## Screening results: band gap, effective hole mass and mean nearest-neighbour distance for crystals that contain nitrogen

We ran WC calculations in SIESTA for 16 crystals that contain nitrogen. The table gives the resulting band gap, effective hole mass and mean nearest-neighbour distance for each of them.

| crystal | structure | band gap (eV) | hole mass (mₑ) | mean nearest-neighbour distance (Å) |
|---|---|---|---|---|
| BN | wurtzite | 5.1 | 0.7 | 1.566 |
| ZnSiN2 | Pna2_1 | 3.6 | 1.2 | 1.819 |
| Al2GaB3N6 | P3m1 | 3.5 | 0.7 | 1.667 |
| Si3Ge3N8 | Pm | 3.1 | 1.2 | 1.772 |
| YScAlInN4 | P2/m | 1.4 | 0.8 | 2.206 |
| CaMgNCl | I-4m2 | 1.4 | 1.1 | 2.270 |
| ScAlIn2N4 | Cm | 1.3 | 1.4 | 2.018 |
| CaMgHN | I-4m2 | 1.3 | 1.0 | 2.251 |
| YAl2InN4 | P2/m | 1.2 | 0.5 | 2.149 |
| Sc4AlIn3N8 | Cm | 1.0 | 0.5 | 2.211 |
| Zr3Si3N8 | R-3m | 0.9 | 0.6 | 1.980 |
| Sc4AlGa2InN8 | Cm | 0.8 | 0.6 | 2.160 |
| Sc4AlGa3N8 | Cm | 0.7 | 0.6 | 2.153 |
| Y2GaN3 | I4/mmm | 0.6 | 0.3 | 2.209 |
| ZrHgN2 | R-3m | 0.5 | 0.6 | 2.301 |
| VZn3N3 | P6_3/mmc | 0.5 | 0.2 | 1.882 |

The effective hole mass spans from 0.2 mₑ for VZn3N3 up to 1.4 mₑ for ScAlIn2N4. There is a general tendency for a larger effective hole mass to come with a larger band gap, with some exceptions. An exception to this trend shows up with BN and ScAlIn2N4. Although BN has the larger band gap of the two (5.1 eV against 1.3 eV), its effective hole mass is smaller, at 0.7 mₑ against 1.4 mₑ.

As is usual for WC, the band gaps here are likely smaller than measured ones.